We report the volume per atom, elastic constant C13 and refractive index of 8 crystals of four elements. Every value results from a calculation with PBEsol in VASP.

| crystal | volume per atom (Å³) | C13 (GPa) | long-wavelength refractive index |
|---|---|---|---|
| Al2InAsP2 (P3m1) | 22.822 | 41 | 3.09 |
| MgZn2Cd3S6 (P3m1) | 22.512 | 46 | 2.41 |
| AlCdPS (R3m) | 22.218 | 47 | 2.69 |
| Mg4TiSiO8 (P3m1) | 10.883 | 69 | 1.78 |
| ZnCdC2N4 (R-3m) | 11.784 | 87 | 2.18 |
| BaSrHf2O6 (I-42m) | 13.906 | 97 | 2.14 |
| KLaZr2O6 (P4/mmm) | 13.918 | 100 | 2.19 |
| ScAl2GaN4 (I-4) | 11.587 | 152 | 2.39 |

ScAl2GaN4 has the highest elastic constant C13 in the table (152 GPa), and Al2InAsP2 has the lowest elastic constant C13 (41 GPa). A larger volume per atom mostly goes with a lower elastic constant C13 in this set. One exception is KLaZr2O6: its volume per atom is larger than that of Mg4TiSiO8 (13.918 Å³ against 10.883 Å³), yet its elastic constant C13 is higher (100 GPa against 69 GPa). ZnCdC2N4 and ScAl2GaN4 show that a similar volume per atom (11.784 Å³, 11.587 Å³) does not imply a similar elastic constant C13 (87 GPa, 152 GPa).